Ionisation energy, electron affinity and band gap of films with (100) faces that contain germanium

What follows is a table of 7 films with (100) faces that contain germanium together with their ionisation energy, electron affinity and band gap, each value calculated with PBE in Quantum ESPRESSO.

| crystal | crystal structure | film | ionisation energy (eV) | electron affinity (eV) | band gap (eV) |
|---|---|---|---|---|---|
| Ge3SnPb2(100) | I-4m2 | 4.5 Å | 4.3 | 4.025 | 0.32 |
| SiGe2(100) | C2/m | 18.0 Å, H-capped | 4.4 | 3.672 | 0.71 |
| Sc2GeTe4(100) | I-4m2 | 8.9 Å | 4.8 | 4.180 | 0.60 |
| SiGe(100) | Pmna | 4.0 Å, H-capped | 5.1 | 3.026 | 2.02 |
| SrCdGeTe4(100) | P-42m | 12.6 Å | 5.4 | 4.800 | 0.60 |
| HfGeO4(100) | I-4m2 | 3.9 Å | 7.8 | 4.731 | 3.09 |
| GeO2(100) | Pbcn | 6.6 Å | 8.4 | 6.482 | 1.93 |

The largest electron affinity in this set belongs to GeO2(100) (6.482 eV), and the smallest electron affinity belongs to SiGe(100) (3.026 eV). Comparing the columns shows that a larger electron affinity mostly accompanies a higher ionisation energy, even if the pattern has exceptions. One exception is SiGe(100) compared with Ge3SnPb2(100). Although the ionisation energy of SiGe(100) is higher, at 5.1 eV against 4.3 eV, its electron affinity of 3.026 eV is smaller than the 4.025 eV of Ge3SnPb2(100).